**Point defects in crystals that contain arsenic: calculated distance to the site's neighbours and change in volume per atom**

Below are 17 point defects in crystals that contain arsenic. For each one, unnamed-code calculations at the PBEsol level give the distance to the site's neighbours and change in volume per atom shown.

| crystal | crystal structure | defect | mean distance to neighbours (Å) | change in volume (%) |
|---|---|---|---|---|
| TaAs | I4_1md | Zr-doped, cell of 36 atoms | 2.643 | 0.683 |
| YAlAsP | Pmm2 | 25% Si | 2.358 | −1.685 |
| Al4Ga3As4N3 | Imm2 | 25% Si | 2.446 | −0.486 |
| InAs | I-4m2 | 12.5% Cd, −3% biaxial strain in the (001) plane | 2.581 | −0.258 |
| Ga2In2Sb3As | Cm | Al-doped, cell of 32 atoms | 2.656 | 0.143 |
| NaZnAs | P4/nmm | Ga-doped, cell of 24 atoms | 2.578 | 2.157 |
| KHgAs | P6_3/mmc | Ga-doped, cell of 24 atoms | 2.485 | −0.503 |
| In7As5P2 | R3m | 6.67% Ge | 2.597 | 0.110 |
| In3AsP2 | Cm | 16.7% Ru | 2.298 | −5.812 |
| OsAs2 | Pnnm | C-doped, cell of 24 atoms | 2.321 | −1.636 |
| ZnCdSn2As4 | I-4 | Al-doped, cell of 40 atoms | 2.486 | 0.712 |
| Ga5As4P | Imm2 | Ge-doped, cell of 30 atoms | 2.412 | 0.039 |
| SnAs | rock salt | 3.7% Sb | 2.963 | 0.841 |
| In6As5P | P3m1 | Ge-doped, cell of 48 atoms | 2.488 | −0.388 |
| Ga3SbAs2 | P3m1 | 12.5% Ge | 2.423 | −1.040 |
| Al2Ga4SbAs5 | Pm | Ge-doped, cell of 48 atoms | 2.430 | −1.019 |
| Ti4As3 | I-43d | V-doped, cell of 28 atoms | 2.672 | −0.607 |

The change in volume per atom is largest for Ga-doped NaZnAs, at 2.157 %, and smallest for In3AsP2 with 16.7% Ru, at −5.812 %. You can see a tendency for the distance to the site's neighbours to be larger where the change in volume per atom is larger. Al-doped ZnCdSn2As4 and V-doped Ti4As3 go against the tendency. The change in volume per atom of Al-doped ZnCdSn2As4 is larger (0.712 %, compared with −0.607 %), and still its distance to the site's neighbours is smaller: 2.486 Å compared with 2.672 Å. The 5 crystals that contain phosphorus have a mean change in volume per atom of −1.547 %. The others average −0.084 %.